## Results for crystals of space group F-43m that contain oxygen: formation energy and lattice parameter a

Using SIESTA with WC, I calculated the formation energy and lattice parameter a of 13 crystals of space group F-43m that contain oxygen, and these are the values.

| crystal | formation energy (eV/atom) | a (Å) |
|---|---|---|
| HgSO4 | -0.76 | 8.492 |
| CuSO4 | -0.79 | 7.878 |
| ZnSO4 | -1.23 | 7.845 |
| TaGePbBiO6 | -1.50 | 8.485 |
| TaRuGePbO6 | -1.63 | 7.913 |
| TaFeGePbO6 | -1.74 | 7.915 |
| BaNaRePbO6 | -2.00 | 8.213 |
| CaSO4 | -2.04 | 8.478 |
| SrHfNbPbO6 | -2.82 | 8.157 |
| BaSrTiSnO6 | -2.86 | 8.063 |
| SrHfTiPbO6 | -3.01 | 8.027 |
| SrZrHfPbO6 | -3.06 | 8.259 |
| KLaHfTiO6 | -3.37 | 7.972 |

There is no clear pattern connecting the formation energy with the lattice parameter a in these data. HgSO4 has the highest formation energy in the table (-0.76 eV/atom), and KLaHfTiO6 has the lowest formation energy (-3.37 eV/atom).